## Crystals of two elements, density of states near the Fermi level, Fermi velocity and mean nearest-neighbour distance

For 12 crystals of two elements I ran HSE06 calculations in VASP to get the density of states near the Fermi level, Fermi velocity and mean nearest-neighbour distance. The values are in the table. Mean atomic masses follow from the formulas alone.

```
crystal     structure  DOS within 0.2 eV of the Fermi level (states/eV per atom)  mean Fermi velocity (×10⁵ m/s)  mean atomic mass (u)  mean nearest-neighbour distance (Å)
Ag3Hg      Cu3Au type                                                      0.221                           15.34                   131                                 2.98
CdTe        rock salt                                                      0.323                            5.20                   120                                 3.04
YTe         rock salt                                                      0.479                            9.63                   108                                 3.07
GeSn2        fluorite                                                      0.351                           10.72                   103                                 3.00
YSe         rock salt                                                      0.424                           10.01                    84                                 2.87
Al2Pt    antifluorite                                                      0.327                           12.10                    83                                 2.56
Pd2Si    antifluorite                                                      0.477                            7.22                    80                                 2.46
YO          rock salt                                                      0.338                           10.19                    52                                 2.39
Al2Ru    antifluorite                                                      0.334                            9.70                    52                                 2.51
NbSi2          I4/mmm                                                      0.233                            8.88                    50                                 2.67
Ni2Si    antifluorite                                                      0.486                            6.74                    48                                 2.27
TiAl3          I4/mmm                                                      0.286                            7.14                    32                                 2.70
```

YTe has the largest mean nearest-neighbour distance in the table (3.07 Å), and Ni2Si has the smallest mean nearest-neighbour distance (2.27 Å). Crystals with a larger mean nearest-neighbour distance mostly have a higher mean atomic mass as well, though not in every case. Compare TiAl3 and Pd2Si. The mean nearest-neighbour distance of TiAl3 is larger (2.70 Å against 2.46 Å), and still its mean atomic mass is lower (32 u against 80 u).